### Crystals of four elements, volume per atom and density from calculation

Calculations with PBEsol in VASP 6.6.1 give the volume per atom and density of the 15 crystals of four elements shown in the table. Mean atomic mass is fixed by the formula and needs no calculation.

```
crystal,volume per atom (Å³),density (g/cm³),mean atomic mass (u)
GdYPt2Sb2 (R3m),23.41,10.403,146.6
EuInCdPd (F-43m),21.64,9.318,121.4
Li4Mg4BiAs3 (P-43m),20.86,3.706,46.6
Ca3Ag3As2P (P-6),20.15,5.720,69.4
AlSbAsN (P3m1),20.14,4.899,59.4
BeAg2GeS4 (I-42m),19.19,4.605,53.2
InBAsP (P3m1),19.07,5.040,57.9
Li5AlAgSn (R3m),16.60,3.604,36.0
CsHSO4 (P2_1/c),16.17,3.373,32.9
NiCuAuSn (F-43m),15.08,12.057,109.5
LiH2IO (Cmcm),14.75,3.419,30.4
PdRu3SiGe3 (Pm),14.46,9.409,82.0
SrTaNO2 (Pmc2_1),13.12,7.961,62.9
Ti2GeSnO6 (P4/mmm),11.60,5.484,38.3
HfTa2NbC4 (I4/mmm),11.24,12.587,85.2
```

Here volume per atom gives no clear indication of mean atomic mass. The mean volume per atom is 13.91 Å³ for the 4 crystals that contain oxygen and 18.35 Å³ for the remainder.

Whether each of these crystals can be made is not shown by such calculations. Some of them exist only on paper.